# Table of band gaps for crystals that contain boron

We calculate the band gaps of 13 crystals that contain boron with MS2, using GPAW, and collect the results in the table below. The structures come from an earlier relaxation with PBE, not with the method used here. The formula alone fixes the mean atomic mass, so this column does not come from the calculations.

```
crystal           band gap (eV)  mean atomic mass (u)
GaB2Sb2As (P3m1)          0.000                  68.3
BaIr2B2 (I4/mmm)          0.000                 108.7
GaBSb2 (R3m)              0.000                  81.0
Al2BP2N (P3m1)            0.238                  23.5
AlGaBAs3 (P3m1)           0.351                  55.4
GaIn2BN4 (Pm)             0.476                  45.8
AlIn2BN4 (Cm)             0.665                  40.4
B4Sb2AsP (Pm)             0.791                  49.1
GaBSbAs (R3m)             0.883                  69.3
Y2AlBN4 (Cm)              1.910                  34.0
B2TeS2 (I4_1md)           2.308                  42.7
Al2GaBN4 (Pm)             3.416                  23.8
AlBN2 (P3m1)              4.568                  16.5
```

- If you average the band gap over the 6 crystals that contain nitrogen, you get 1.879 eV. For the remaining crystals you get 0.619 eV.
- As the band gap rises, the mean atomic mass tends to fall.
- GaBSbAs does not fit this tendency: its band gap is larger than that of Al2BP2N (0.883 eV against 0.238 eV), yet its mean atomic mass is higher, 69.3 u against 23.5 u.